## Crystals of space group Pmn2_1, calculated isotopically pure lattice thermal conductivity at 300 K and lattice parameter a

Values of isotopically pure lattice thermal conductivity at 300 K and lattice parameter a are given for 8 crystals of space group Pmn2_1. All were obtained from r2SCAN calculations performed with the unnamed plane-wave code.

<table>
<tr><th>crystal</th><th>lattice thermal conductivity at 300 K, single isotopes (W/(m K))</th><th>a (Å)</th></tr>
<tr><td>GaAlN2</td><td>146.70</td><td>3.144</td></tr>
<tr><td>InAlN2</td><td>66.34</td><td>3.295</td></tr>
<tr><td>B2PN</td><td>50.57</td><td>2.881</td></tr>
<tr><td>GaAlP2</td><td>48.31</td><td>3.855</td></tr>
<tr><td>GaAlAs2</td><td>37.98</td><td>4.013</td></tr>
<tr><td>GaAlSb2</td><td>36.96</td><td>4.339</td></tr>
<tr><td>ZnBeSe2</td><td>19.12</td><td>3.817</td></tr>
<tr><td>CdZnS2</td><td>9.97</td><td>3.955</td></tr>
</table>

Crystals with a higher isotopically pure lattice thermal conductivity at 300 K generally have a smaller lattice parameter a. GaAlAs2 and ZnBeSe2 are one exception. GaAlAs2 has the higher isotopically pure lattice thermal conductivity at 300 K of the two, 37.98 W/(m K) compared with 19.12 W/(m K), while its lattice parameter a, 4.013 Å, is larger than that of ZnBeSe2, 3.817 Å. Another exception concerns GaAlSb2 and CdZnS2. The isotopically pure lattice thermal conductivity at 300 K of GaAlSb2, 36.96 W/(m K), is higher than that of CdZnS2, 9.97 W/(m K), yet the lattice parameter a of GaAlSb2, 4.339 Å, is larger than that of CdZnS2, 3.955 Å. GaAlN2 has the highest isotopically pure lattice thermal conductivity at 300 K in the table, 146.70 W/(m K). The lowest value, 9.97 W/(m K), belongs to CdZnS2. The 3 crystals that contain nitrogen have a mean isotopically pure lattice thermal conductivity at 300 K of 87.87 W/(m K), the others a mean of 30.47 W/(m K).